For 16 crystals that contain indium, the Young's modulus, elastic constant C11 and static permittivity were calculated with PBE in the unnamed plane-wave code and are given below.

```
crystal     structure  Young's modulus (GPa)  C11 (GPa)  static relative permittivity
In2Te5           I4/m                   24.5         27                            22
ZnAlInSe4         I-4                   49.9         50                            10
AlInP2           P3m1                   94.4        122                            12
ScAlIn2N4       P-42m                  153.5        195                            12
Sc2Al3InN6       P3m1                  166.4        258                            12
ScAl2InN4        P3m1                  174.4        256                            11
Y3In2N5          R-3m                  209.0        303                            45
YAlInN3          P3m1                  209.5        303                            48
Al2Ga3InN6      P-4m2                  237.6        326                            11
YScInN3          P3m1                  240.6        328                            52
Y2ScInN4         R-3m                  247.3        324                            59
YSc2InN4          R3m                  268.6        346                            56
Sc3In2N5         R-3m                  271.8        367                            51
YSc3InN5          R3m                  290.5        359                            60
Sc3AlInN5         R3m                  298.0        386                            43
Sc4InN5          R-3m                  315.6        389                            54
```

YSc3InN5 has the highest static permittivity in the table (60), and ZnAlInSe4 has the lowest static permittivity (10). The static permittivity follows the Young's modulus in most cases: a higher Young's modulus, a higher static permittivity. The trend does not hold for ScAl2InN4 compared with In2Te5. With a Young's modulus of 174.4 GPa against 24.5 GPa, ScAl2InN4 still has the lower static permittivity, 11 against 22. Likewise, Sc3AlInN5 has a higher Young's modulus than YScInN3 (298.0 GPa vs. 240.6 GPa) but the lower static permittivity of the two (43 vs. 52). With almost equal Young's moduli, 237.6 GPa and 240.6 GPa, Al2Ga3InN6 and YScInN3 still differ clearly in static permittivity: 11 against 52.